The table lists density of states near the Fermi level, distance to the site's neighbours and change in volume per atom for 6 point defects in crystals that contain copper, calculated with BEEF-vdW in VASP.

| crystal | crystal structure | defect | DOS within 0.4 eV of the Fermi level (states/eV per atom) | mean distance to neighbours (Å) | change in volume (%) |
|---|---|---|---|---|---|
| Al3Cu2 | P-3m1 | In-doped, cell of 30 atoms | 0.3 | 2.6468 | 2.278 |
| TiAlCu2 | Heusler | Cd-doped, cell of 32 atoms | 0.5 | 2.7075 | 1.297 |
| Cu3SbS4 | I-42m | Bi-doped, cell of 32 atoms | 0.5 | 2.6404 | 1.141 |
| CuPt7 | Fm-3m | Pd-doped, cell of 32 atoms | 1.3 | 2.7966 | −0.062 |
| V3Cu2 | I4/mmm | Ni-doped, cell of 25 atoms | 0.9 | 2.7189 | −0.470 |
| SrCuSb | P6_3/mmc | 25% Lu | 0.3 | 3.0965 | −5.824 |

In this table, a larger distance to the site's neighbours usually comes with a smaller change in volume per atom. An exception: In-doped Al3Cu2 has a larger distance to the site's neighbours than Bi-doped Cu3SbS4 (2.6468 Å against 2.6404 Å), yet its change in volume per atom is larger (2.278 % against 1.141 %).